## Results for crystals with the fcc structure (elastic constant C12, density and lattice parameter a)

What follows are calculated elastic constant C12, density and lattice parameter a for 6 crystals with the fcc structure. I did the calculations in LAMMPS at the EAM level.

| crystal | C12 (GPa) | density (g/cm³) | a (Å) |
|---|---|---|---|
| Mg | 29.47 | 1.8 | 4.494 |
| Re | 310.63 | 20.9 | 3.897 |
| Co | 157.44 | 8.8 | 3.549 |
| Ti | 87.83 | 4.4 | 4.155 |
| Zr | 81.94 | 6.5 | 4.532 |
| Ru | 209.67 | 11.7 | 3.854 |

Zr comes out on top in lattice parameter a at 4.532 Å, while Co sits at the bottom with 3.549 Å. As far as I can see, lattice parameter a tends to drop as elastic constant C12 rises in this set. Re and Co don't fit the trend. Although Re has the higher elastic constant C12 (310.63 GPa versus 157.44 GPa), its lattice parameter a is larger: 3.897 Å against 3.549 Å.